# Calculated mean nearest-neighbour distance, surface energy and ionisation energy of films that contain cadmium

For this screening we calculated the mean nearest-neighbour distance, surface energy and ionisation energy of 10 films that contain cadmium using r2SCAN as implemented in the unnamed code, and the results are collected in the table.

| crystal | crystal structure | film | mean nearest-neighbour distance (Å) | surface energy (J/m²) | ionisation energy (eV) |
|---|---|---|---|---|---|
| Cd3SeS2(100) | Imm2 | 4.2 Å | 2.4828 | 0.4 | 6.14 |
| Ba2CdAs2(100) | Cmc2_1 | 4.6 Å | 2.8279 | 0.6 | 2.56 |
| HgCdSe2(110) | Pmn2_1 | 11.4 Å | 2.6054 | 0.2 | 5.71 |
| CdSO4(100) | Pmn2_1 | 6.5 Å | 1.6011 | 0.5 | 7.95 |
| CdSiBi2(110) | I-42d | 11.5 Å | 2.7232 | 0.4 | 4.42 |
| Cd2HgSeS2(010) | Cm | 6.2 Å | 2.5138 | 0.4 | 5.90 |
| MgCdTe2(11-20) | P3m1 | 11.4 Å | 2.7705 | 0.3 | 5.85 |
| Mg2Zn2CdTe5(010) | Imm2 | 4.4 Å | 2.6532 | 0.3 | 5.79 |
| CdHgTeS(11-20) | R3m | 6.5 Å | 2.5775 | 0.2 | 5.61 |
| ZnCd4Te4Se(100) | I-4m2 | 6.7 Å | 2.6933 | 0.3 | 5.47 |

The ionisation energy spans from 2.56 eV for Ba2CdAs2(100) up to 7.95 eV for CdSO4(100). On the whole, the ionisation energy and the mean nearest-neighbour distance run against each other: where the ionisation energy is higher, the mean nearest-neighbour distance tends to be smaller. An exception to this trend shows up with MgCdTe2(11-20) and CdHgTeS(11-20). Although MgCdTe2(11-20) has the higher ionisation energy of the two (5.85 eV against 5.61 eV), its mean nearest-neighbour distance is larger, at 2.7705 Å against 2.5775 Å. The mean ionisation energy is 6.40 eV among the 4 crystals that contain sulfur and 4.97 eV among the rest.